# Calculated interlayer binding energy, mean nearest-neighbour distance and layer spacing of sheets that contain selenium

Consider 10 sheets that contain selenium. For each of them, interlayer binding energy, mean nearest-neighbour distance and layer spacing were calculated with PET-OMAD-S+D3(BJ), using UPET, and the results are collected in the table.

```
crystal                             form  binding energy of the two layers (J/m²)  mean nearest-neighbour distance (Å)  layer spacing (Å)
Sb2TeSe2            parallel, Se over Se                                    0.395                                2.839             10.338
ScSbTe2Se           parallel, Se over Te                                    0.444                                2.813             10.391
ScBiTeSe2           parallel, Te over Sc                                    0.711                                2.791              9.592
ZrSeS             turned 180°, S over Se                                    0.470                                2.574              6.274
In2SeS         parallel, S over a hollow                                    0.464                                2.568              7.935
GaInSe2             parallel, Se over Ga                                    0.479                                2.537              7.908
MoSe2      turned 180°, Se over a hollow                                    0.823                                2.502              6.152
GaSe                parallel, Se over Se                                    0.326                                2.429              8.336
MoSeS         parallel, Se over a hollow                                    0.873                                2.423              5.966
SiSeS            turned 180°, Se over Si                                    0.520                                2.351              5.717
```

Of all entries, ScSbTe2Se shows the largest layer spacing (10.391 Å), while SiSeS shows the smallest (5.717 Å). If the rows are compared pairwise, the one with the larger layer spacing usually also has the larger mean nearest-neighbour distance. Compare GaSe with ZrSeS. With 8.336 Å against 6.274 Å, GaSe has the larger layer spacing, and still its mean nearest-neighbour distance is smaller: 2.429 Å against 2.574 Å. The 3 crystals that contain tellurium have a mean layer spacing of 10.107 Å. The others average 6.898 Å.